Crystals of space group R-3c that contain oxygen: lattice parameter c, density and formation energy

For 10 crystals of space group R-3c that contain oxygen, the lattice parameter c, density and formation energy given below were calculated with SevenNet-0+D3(BJ) using SevenNet 0.13.0. The column for mean atomic mass reflects the formula alone, not the calculations.

| crystal | c (Å) | mean atomic mass (u) | density (g/cm³) | formation energy (eV/atom) |
|---|---|---|---|---|
| CdCO3 | 16.215 | 34.48 | 4.9 | −1.43 |
| In2O3 | 14.642 | 55.53 | 7.1 | −1.68 |
| NbCuO3 | 14.290 | 40.89 | 6.0 | −1.83 |
| TaCuO3 | 14.245 | 58.50 | 8.7 | −2.03 |
| LuScO3 | 14.218 | 53.58 | 6.8 | −3.50 |
| Ga2O3 | 13.529 | 37.49 | 6.3 | −1.94 |
| LaAlO3 | 13.082 | 42.78 | 6.5 | −3.46 |
| Al2O3 | 13.038 | 20.39 | 3.9 | −3.14 |
| YAlO3 | 12.650 | 32.78 | 5.3 | −3.43 |
| NaSr3SbO6 | 11.625 | 45.78 | 5.2 | −2.52 |

Of the crystals listed, CdCO3 has the largest lattice parameter c (16.215 Å) and NaSr3SbO6 the smallest lattice parameter c (11.625 Å). A higher formation energy tends to go with a larger lattice parameter c. The tendency does not hold for NaSr3SbO6 and LuScO3: the formation energy of NaSr3SbO6 is higher (−2.52 eV/atom against −3.50 eV/atom), while its lattice parameter c is smaller (11.625 Å against 14.218 Å).